# Point defects in crystals that contain lithium: calculated gap between filled and empty levels and maximum atomic spin moment

The table lists gap between filled and empty levels and maximum atomic spin moment for 6 point defects in crystals that contain lithium, all calculated at the HSEsol level with VASP. Geometries come from an earlier relaxation with r2SCAN.

```
crystal  crystal structure                       defect  gap between filled and empty levels (eV)  max. spin moment of an atom (μB)
LiO               P6_3/mmc                       25% As                                      0.00                             0.441
Li2PtH4             I4/mmm  H vacancy, cell of 27 atoms                                      0.93                             0.339
Li3NbS4              P-43m                       25% As                                      0.00                             0.333
Li3BN2            P4_2/mnm   Si-doped, cell of 24 atoms                                      1.21                             0.148
Li3AlH6                R-3   Hg-doped, cell of 40 atoms                                      0.00                             0.103
LiIO3                 P6_3   Cd-doped, cell of 30 atoms                                      0.15                             0.060
```

Here the gap between filled and empty levels gives no useful hint about the maximum atomic spin moment.